Minimum direct gaps of crystals of four elements

We calculated the minimum direct gaps of 16 crystals of four elements with r2SCANh, running the calculations in VASP. The table gathers the results. The geometry of each crystal comes from an earlier relaxation with LDA, a separate method. The mean atomic mass in the table is not a result of the calculations. It follows directly from the chemical formula.

```
crystal             mean atomic mass (u)  minimum direct gap (eV)
Ga5InBi3As3 (P3m1)                109.60                     0.30
Sc2GeTe2Se2 (Imm2)                 82.24                     1.00
Ga5InAs3P3 (P3m1)                  65.09                     1.19
Al2InBAs4 (Pm)                     59.91                     1.33
YAlIn2N4 (P2/m)                    50.19                     2.09
BaSrTi2O6 (Fm-3m)                  41.67                     3.07
V2CdHgO7 (C2)                      47.90                     3.47
GaIn2BiO6 (R3)                     60.43                     3.58
V2ZnCdO7 (C2)                      35.61                     3.70
LuGaIn2O6 (R3)                     57.03                     4.02
MgV2CdO7 (C2)                      31.87                     4.04
La2GaInO6 (P4/mmm)                 55.84                     4.16
La2ScAlO6 (P4/mmm)                 44.58                     4.21
Lu2ScGaO6 (P-6m2)                  56.06                     4.43
Sr2TiSnO6 (I4/m)                   43.78                     4.68
Ca2TiSnO6 (I4/m)                   34.27                     4.79
```

Of all the crystals listed, Ca2TiSnO6 has the largest minimum direct gap and Ga5InBi3As3 the smallest minimum direct gap, with 4.79 eV and 0.30 eV. A crystal with a larger minimum direct gap will, more often than not, have a lower mean atomic mass. Not every pair follows this rule. Lu2ScGaO6 has a larger minimum direct gap than BaSrTi2O6 (4.43 eV against 3.07 eV), yet its mean atomic mass is higher: 56.06 u against 41.67 u. Averaged over the 11 crystals that contain oxygen, the minimum direct gap is 4.01 eV, compared with 1.18 eV for the remaining crystals.